## Results for crystals that contain gold: density of states near the Fermi level and Fermi velocity

The following table holds calculated density of states near the Fermi level and Fermi velocity for 11 crystals that contain gold. The calculations used PBE and were run in FLEUR. The geometries come from an earlier relaxation with PBEsol. Unlike the other columns, the mean atomic mass is taken from the formula, not from the calculations.

| crystal | DOS within 0.2 eV of the Fermi level (states/eV per atom) | mean Fermi velocity (×10⁵ m/s) | mean atomic mass (u) |
|---|---|---|---|
| Sc2AgAu (Heusler) | 0.80 | 4.1 | 99 |
| Ni2AuSn (Heusler) | 0.52 | 6.8 | 108 |
| Ga2Au (antifluorite) | 0.30 | 11.3 | 112 |
| TiAu (CsCl type) | 1.30 | 2.7 | 122 |
| Au2BrCl (Amm2) | 0.19 | 3.6 | 127 |
| LaCdCuAu (F-43m) | 0.88 | 4.6 | 128 |
| In3Au (C2/m) | 0.41 | 9.6 | 135 |
| InAuSn2 (P-3m1) | 0.35 | 9.3 | 137 |
| InAuPd (half-Heusler) | 0.43 | 9.7 | 139 |
| InAuTe2 (P3m1) | 0.24 | 3.3 | 142 |
| InAuBi (half-Heusler) | 0.60 | 8.1 | 174 |

No tendency connects the density of states near the Fermi level with the mean atomic mass among these crystals.